Below are formation energy, mean nearest-neighbour distance and density for 7 crystals of space group R-3m that contain cobalt. The values come from r2SCAN calculations run in VASP 6.6.1.

| crystal | formation energy (eV/atom) | mean nearest-neighbour distance (Å) | density (g/cm³) |
|---|---|---|---|
| Ta7Co6 | -0.155 | 2.5395 | 14.7 |
| Al2FeCo4Mo | -0.332 | 2.4611 | 7.6 |
| CoIrSi4 | -0.457 | 2.3325 | 7.3 |
| CoPdSi4 | -0.289 | 2.3247 | 5.5 |
| CoPtSi4 | -0.424 | 2.3219 | 7.2 |
| CoNiSi4 | -0.428 | 2.2898 | 5.0 |
| CoCuO2 | -1.136 | 1.8599 | 6.5 |

- The density ranges from 5.0 g/cm³ for CoNiSi4 to 14.7 g/cm³ for Ta7Co6.
- Mostly, the density is higher in crystals whose mean nearest-neighbour distance is larger.
- CoPdSi4 and CoPtSi4 go against this. CoPdSi4 has the larger mean nearest-neighbour distance (2.3247 Å against 2.3219 Å), yet its density is lower: 5.5 g/cm³ against 7.2 g/cm³.
- Down the group the density climbs without a break: CoNiSi4 5.0 g/cm³, CoPdSi4 5.5 g/cm³, CoPtSi4 7.2 g/cm³.